## Computed band gaps of crystals that contain oxygen

Calculations with r2SCAN in GPAW 26.7.0 were carried out for 10 crystals that contain oxygen. The table lists the resulting band gaps. No calculation was needed for the mean atomic mass, which followed from the formula.

```
crystal                    mean atomic mass (u)  band gap (eV)
Na4WMoO8 (F-43m)                           35.7            4.8
ScVPb2O6 (P4/mmm)                          60.6            0.0
CdTiO3 (cubic perovskite)                  41.7            0.6
SrCo2O3 (Cmmm)                             42.2            0.0
La2YNbO7 (Ama2)                            52.0            3.4
LaAlBi2O6 (Pmn2_1)                         68.0            2.4
Sr2TiNbO6 (I4/m)                           41.2            0.0
HfNbSi2O8 (P2)                             38.0            0.0
YCu3Bi2O6 (C2/m)                           66.1            1.9
K3Bi2SbO9 (P4/mmm)                         53.4            0.0
```

Sorting the entries by mean atomic mass did not bring any order into the band gap.

Calculations of this kind did not show whether all of these crystals could be synthesised, and some were known only as hypothetical structures.